### A table of outward shift of the neighbours, maximum shift of a host atom and defect formation energy for point defects in crystals that contain arsenic

The values in the following table, the outward shift of the neighbours, maximum shift of a host atom and defect formation energy of 14 point defects in crystals that contain arsenic, were obtained from MACE-MPA-0 calculations in MACE.

| crystal | crystal structure | defect | mean outward shift of neighbours (Å) | max. shift of a host atom (Å) | defect formation energy (eV) |
|---|---|---|---|---|---|
| Tl2Pt10AsP | Pmmm | P-on-Pt antisite (site 4 of 5), cell of 28 atoms | 0.253 | 0.25 | 1.073 |
| GaInAs2 | Cm | In-on-Ga antisite (site 1 of 3), cell of 24 atoms | 0.117 | 0.13 | 0.218 |
| In6SbAs2P3 | P-4m2 | In-on-As antisite, cell of 24 atoms | 0.110 | 0.12 | 1.472 |
| Al3As2P | C222 | Al-on-As antisite (site 1 of 3), cell of 24 atoms | 0.081 | 0.09 | 2.607 |
| AlGa2As3 | Imm2 | As-on-Ga antisite, cell of 30 atoms | 0.060 | 0.06 | 1.607 |
| Li6SbAs | R-3m | As vacancy, cell of 31 atoms | 0.057 | 0.15 | 3.539 |
| Nb6AsP5 | C2 | As-on-P antisite (site 2 of 3), cell of 36 atoms | 0.033 | 0.04 | 0.684 |
| NiIrAs | P4/nmm | As-on-Ir antisite, cell of 24 atoms | 0.031 | 0.23 | 0.667 |
| WAs2 | C2/m | As vacancy (8-fold site), cell of 35 atoms | −0.002 | 0.17 | 1.816 |
| Al2BAs3 | P3m1 | Al vacancy (site 2 of 2), cell of 23 atoms | −0.274 | 0.32 | 2.322 |
| Al5As2P3 | R3m | Al vacancy (site 3 of 5), cell of 29 atoms | −0.327 | 0.59 | 3.608 |
| Al4As3P | Cm | As vacancy (site 4 of 4), cell of 31 atoms | −0.337 | 0.42 | 3.432 |
| Al3InAs4 | Amm2 | In vacancy, cell of 31 atoms | −0.359 | 0.47 | 2.450 |
| AlInSbAs | Pmm2 | Sb vacancy, cell of 31 atoms | −0.572 | 0.66 | 1.998 |

At 0.253 Å, the outward shift of the neighbours of the P-on-Pt antisite in Tl2Pt10AsP is the largest in the table. At the other end stands the Sb vacancy in AlInSbAs, whose outward shift of the neighbours of −0.572 Å is the smallest. Crystals with a larger outward shift of the neighbours tend to have a smaller maximum shift of a host atom. Not every pair fits, however. Compared with the As-on-P antisite in Nb6AsP5, the P-on-Pt antisite in Tl2Pt10AsP has the larger outward shift of the neighbours, 0.253 Å against 0.033 Å, and still its maximum shift of a host atom of 0.25 Å is larger than the 0.04 Å of the As-on-P antisite in Nb6AsP5. The In-on-Ga antisite in GaInAs2 and the As-on-Ga antisite in AlGa2As3 likewise break the trend: the In-on-Ga antisite in GaInAs2 has the larger outward shift of the neighbours (0.117 Å against 0.060 Å), yet its maximum shift of a host atom of 0.13 Å is larger than the 0.06 Å found for the As-on-Ga antisite in AlGa2As3. Among the crystals, 7 contain aluminium. Their outward shift of the neighbours averages −0.247 Å, while that of the others averages 0.086 Å.

We treat the defects as neutral, and their energies are taken relative to the pure elements with which atoms are exchanged.